Here we collect 6 point defects in crystals that contain lithium and their maximum atomic spin moment, maximum shift of a host atom and outward shift of the neighbours. Every value was calculated with PBE, using Quantum ESPRESSO.

| crystal | crystal structure | defect | max. spin moment of an atom (μB) | max. shift of a host atom (Å) | mean outward shift of neighbours (Å) |
|---|---|---|---|---|---|
| LiF | I4/mmm | F vacancy, +0.5% biaxial strain in the (001) plane, cell of 31 atoms | 0.017 | 0.041 | 0.039 |
| LiTaO3 | R3c | Li vacancy, cell of 39 atoms | 0.115 | 0.147 | 0.111 |
| LiTa2AgO6 | R3 | Ag vacancy, cell of 39 atoms | 0.146 | 0.112 | −0.014 |
| Li2TaNbO6 | R3 | Li-on-Nb antisite, cell of 40 atoms | 0.745 | 0.265 | 0.109 |
| LiNbO3 | R3c | Li-on-Nb antisite, cell of 40 atoms | 0.787 | 0.216 | 0.135 |
| LiFePHO5 | P-1 | O vacancy (site 5 of 5), cell of 35 atoms | 3.756 | 0.887 | 0.087 |

On the whole, the maximum shift of a host atom and the maximum atomic spin moment go up together: a larger maximum shift of a host atom tends to come with a larger maximum atomic spin moment. The Li vacancy in LiTaO3 and the Ag vacancy in LiTa2AgO6 do not follow this. The maximum shift of a host atom of the Li vacancy in LiTaO3 is larger (0.147 Å versus 0.112 Å), but its maximum atomic spin moment of 0.115 μB is smaller than the 0.146 μB of the Ag vacancy in LiTa2AgO6. The maximum atomic spin moment ranges from 0.017 μB for the F vacancy in LiF up to 3.756 μB for the O vacancy in LiFePHO5. If we split the table, the 3 crystals that contain tantalum average 0.335 μB in maximum atomic spin moment, and the remaining ones 1.520 μB.